This table lists the mean nearest-neighbour distance and minimum optical phonon frequency of 12 crystals with the Heusler structure that contain platinum. All values were calculated with PET-OMat-S in UPET 0.3.1.

| crystal | mean nearest-neighbour distance (Å) | min. optical phonon at Γ (cm⁻¹) |
|---|---|---|
| Ti2CrPt | 2.68 | 191.4 |
| NiPt2Ru | 2.66 | 94.5 |
| NbCo2Pt | 2.61 | 127.3 |
| MnPt2Sn | 2.79 | 47.5 |
| Ti2VPt | 2.70 | 180.6 |
| ScPt2Sn | 2.87 | 14.6 |
| MnPt2Sb | 2.82 | 48.6 |
| ScGaPt2 | 2.78 | 48.6 |
| Ti2NbPt | 2.76 | 163.1 |
| ScInPt2 | 2.86 | 53.1 |
| MnGaPt2 | 2.69 | 69.1 |
| FeCo2Pt | 2.54 | 159.6 |

The mean nearest-neighbour distance spans a range from 2.54 Å for FeCo2Pt to 2.87 Å for ScPt2Sn. The mean nearest-neighbour distance and the minimum optical phonon frequency mostly move in opposite directions here. Where the mean nearest-neighbour distance is larger, the minimum optical phonon frequency is usually lower. The tendency does not always hold. For Ti2CrPt the mean nearest-neighbour distance is 2.68 Å, for FeCo2Pt it is 2.54 Å. The minimum optical phonon frequency of Ti2CrPt is 191.4 cm⁻¹, which is higher than the 159.6 cm⁻¹ of FeCo2Pt. Here is a pair with almost the same mean nearest-neighbour distance: Ti2VPt at 2.70 Å, MnGaPt2 at 2.69 Å. The minimum optical phonon frequency tells them apart. It is 180.6 cm⁻¹ for Ti2VPt and 69.1 cm⁻¹ for MnGaPt2.